## Crystals of space group Ccce that contain aluminium, calculated formation energy, lattice parameter b, density and lattice parameter a

Calculated values of formation energy, lattice parameter b, density and lattice parameter a for 6 crystals of space group Ccce that contain aluminium follow. Method: PBEsol. Program: unnamed code.

| crystal | formation energy (eV/atom) | b (Å) | density (g/cm³) | a (Å) |
|---|---|---|---|---|
| Al4Pt | -0.367 | 11.536 | 5.79 | 5.4519 |
| Al4Au | -0.127 | 11.581 | 5.65 | 5.5211 |
| Al4Pd | -0.241 | 11.635 | 4.14 | 5.4081 |
| Al4Cu | 0.003 | 10.856 | 3.44 | 5.5219 |
| Al4Co | -0.069 | 10.881 | 3.43 | 5.4456 |
| ZnAl4 | 0.134 | 11.236 | 3.30 | 5.6308 |

As a rule, the lattice parameter b is smaller where the formation energy is higher. Al4Au and Al4Pt run against the tendency. Al4Au has the higher formation energy, -0.127 eV/atom against -0.367 eV/atom, yet the larger lattice parameter b, 11.581 Å against 11.536 Å.